## Calculated density of states near the Fermi level, outward shift of the neighbours and maximum shift of a host atom of selenium vacancies

The values in this table come from rev-vdW-DF2 calculations in Quantum ESPRESSO and cover the density of states near the Fermi level, outward shift of the neighbours and maximum shift of a host atom of 6 selenium vacancies.

\begin{tabular}{lrrrrr}
\hline
crystal & crystal structure & defect & DOS within 0.4 eV of the Fermi level (states/eV per atom) & mean outward shift of neighbours (Å) & max. shift of a host atom (Å) \\
\hline
TaMoSe4 & P-6m2 & Se vacancy (next to 3 Mo), cell of 23 atoms & 0.5 & -0.026 & 0.039 \\
NbW3Se7S & P3m1 & Se vacancy (site 6 of 7), cell of 35 atoms & 0.2 & -0.065 & 0.077 \\
NbMoSe2S2 & P3m1 & Se vacancy (site 1 of 4), cell of 35 atoms & 0.5 & 0.025 & 0.106 \\
TiMo3Te6Se2 & P3m1 & Se vacancy (next to 3 Ti), cell of 35 atoms & 0.2 & 0.858 & 2.203 \\
TaMoTe2Se2 & P3m1 & Se vacancy (next to 3 Mo), cell of 23 atoms & 0.6 & -0.015 & 0.052 \\
NbWTe2Se2 & P3m1 & Se vacancy (next to 3 Nb), cell of 23 atoms & 0.3 & 0.229 & 0.357 \\
\hline
\end{tabular}

Ranking the crystals by maximum shift of a host atom and by outward shift of the neighbours gives broadly similar orders, with a larger maximum shift of a host atom usually meaning a larger outward shift of the neighbours. The tendency does not hold between the Se vacancy in NbW3Se7S and the Se vacancy in TaMoSe4: the maximum shift of a host atom is 0.077 Å for the Se vacancy in NbW3Se7S and 0.039 Å for the Se vacancy in TaMoSe4, but the outward shift of the neighbours is -0.065 Å for the Se vacancy in NbW3Se7S and -0.026 Å for the Se vacancy in TaMoSe4, so the Se vacancy in NbW3Se7S has the smaller outward shift of the neighbours.